This table covers 10 silicon vacancies in crystals that contain nitrogen. Their maximum shift of a host atom and outward shift of the neighbours come from SevenNet-l3i5 calculations run in SevenNet.

| crystal | crystal structure | defect | max. shift of a host atom (Å) | mean outward shift of neighbours (Å) |
|---|---|---|---|---|
| TiSiN2O | Cc | Si vacancy, cell of 29 atoms | 1.27 | 0.4 |
| Mg2SiGeN4 | Pc | Si vacancy, cell of 31 atoms | 0.40 | 0.2 |
| MgZnSi2N4 | Pc | Si vacancy (site 2 of 2), cell of 31 atoms | 0.32 | 0.2 |
| Si2GeSn3N8 | Pm | Si vacancy (site 2 of 2), cell of 27 atoms | 0.32 | 0.2 |
| Si3Ge3N8 | R3 | Si vacancy, cell of 27 atoms | 0.31 | 0.2 |
| Si5GeN8 | I-4 | Si vacancy (site 1 of 2), cell of 27 atoms | 0.24 | 0.2 |
| Ge2SiN4 | Cc | Si vacancy, cell of 27 atoms | 0.24 | 0.2 |
| Si3N4 | P6_3/m | Si vacancy, cell of 27 atoms | 0.24 | 0.2 |
| Si3GeSn2N8 | Pm | Si vacancy (site 2 of 3), cell of 27 atoms | 0.19 | 0.1 |
| Si2GeN4 | I-42d | Si vacancy, cell of 27 atoms | 0.13 | 0.1 |

The maximum shift of a host atom ranges from 0.13 Å for the Si vacancy in Si2GeN4 to 1.27 Å for the Si vacancy in TiSiN2O. Where the outward shift of the neighbours is larger, the maximum shift of a host atom is usually larger too. Averaged over the 7 crystals that contain germanium, the maximum shift of a host atom is 0.26 Å, against 0.61 Å for the rest.